## Surface energy, density of states near the Fermi level and work function across films with (110) faces that contain copper

Each of the 9 films with (110) faces that contain copper below appears with its surface energy, density of states near the Fermi level and work function. The values come from calculations with PBE in VASP.

```
crystal,crystal structure,film,surface energy (J/m²),DOS within 0.2 eV of the Fermi level (states/eV per atom),work function (eV)
Al2CuRu(110),Cmme,4.3 Å,1.58,0.5,4.6
AlCu2Mo(110),P4/mmm,7.9 Å,1.63,0.5,4.4
ScCu(110),CsCl type,4.6 Å,1.23,1.1,3.5
ZnCu(110),CsCl type,10.5 Å,1.08,0.3,4.7
Fe2CoCu(110),Pmmm,6.2 Å,1.98,1.2,4.8
Al5Ni2Cu3(110),P4/mmm,6.2 Å,1.17,0.4,4.6
CuSn4(110),Ccce,5.6 Å,0.34,0.4,4.3
TiNiCu(110),I4mm,6.6 Å,1.72,0.8,4.4
Ta2AlCu(110),Pmmm,4.6 Å,1.96,1.2,4.7
```

Fe2CoCu(110) has the highest surface energy in the table, 1.98 J/m², and CuSn4(110) the lowest, 0.34 J/m². A higher density of states near the Fermi level usually goes with a higher surface energy, although the trend is not strict. ScCu(110) and AlCu2Mo(110) run against this trend: ScCu(110) has the higher density of states near the Fermi level (1.1 states/eV per atom against 0.5 states/eV per atom), yet its surface energy is lower, 1.23 J/m² against 1.63 J/m².